### Results for crystals that contain lithium: effective electron mass and band gap

The table below lists the effective electron mass and band gap of 6 crystals that contain lithium, calculated with r2SCAN in GPAW. We did not compute the mean atomic mass. It was obtained from the chemical formula.

| crystal | electron mass (mₑ) | band gap (eV) | mean atomic mass (u) |
|---|---|---|---|
| LiBiI4 (Imma) | 0.4 | 2.0 | 120.59 |
| BaLiBi (P-6m2) | 0.1 | 0.8 | 117.75 |
| LiBiSe2 (R-3m) | 0.2 | 1.4 | 93.47 |
| LiSbF6 (R-3) | 0.9 | 6.5 | 30.34 |
| Li3NbS4 (P-43m) | 1.9 | 3.1 | 30.25 |
| RbLiH2 (P4/mmm) | 0.6 | 2.3 | 23.61 |

At the top of the range for band gap was LiSbF6 with 6.5 eV. At the bottom was BaLiBi with 0.8 eV. There was a general trend in the table for the band gap to be larger when the effective electron mass was larger. An exception to this was found in Li3NbS4 compared with LiSbF6: 1.9 mₑ against 0.9 mₑ for the effective electron mass, which is larger for Li3NbS4, but 3.1 eV against 6.5 eV for the band gap, which is smaller for Li3NbS4. Taking only the 3 crystals that contain bismuth gave a mean band gap of 1.4 eV. The other crystals averaged 4.0 eV.